**Crystals that contain silver: calculated density and mean nearest-neighbour distance**

For 11 crystals that contain silver, the table lists the density and mean nearest-neighbour distance as computed with optB86b-vdW. I ran all calculations in VASP.

| crystal | structure | density (g/cm³) | mean nearest-neighbour distance (Å) |
|---|---|---|---|
| Al2GaAg3S6 | P31m | 4.79 | 2.42 |
| LiAg | CsCl type | 6.17 | 2.72 |
| LiAgB2O4 | I-4 | 4.85 | 1.68 |
| AgSiB | P6_3/mmc | 5.75 | 2.28 |
| LiAgB2S4 | I-4 | 3.56 | 2.08 |
| BaAg2As2 | I4/mmm | 7.18 | 2.84 |
| Zn2AlAgS4 | I-42m | 4.00 | 2.32 |
| LiAgB2Se4 | I-4 | 5.07 | 2.22 |
| AgF | rock salt | 7.04 | 2.46 |
| AlAg | P3m1 | 6.71 | 2.75 |
| CoAgSn8 | C222 | 7.73 | 2.71 |

Crystals with a higher density tend to have a larger mean nearest-neighbour distance as well. An exception: LiAgB2O4 has a higher density than Zn2AlAgS4 (4.85 g/cm³ against 4.00 g/cm³), yet its mean nearest-neighbour distance of 1.68 Å is smaller than the 2.32 Å of Zn2AlAgS4.

Along the series LiAgB2O4 4.85 g/cm³, LiAgB2S4 3.56 g/cm³, LiAgB2Se4 5.07 g/cm³, the density does not change in one direction throughout. CoAgSn8 shows the highest density in the table, 7.73 g/cm³, while LiAgB2S4 shows the lowest, 3.56 g/cm³. The 3 crystals that contain sulfur have a mean density of 4.12 g/cm³, against 6.31 g/cm³ for the rest.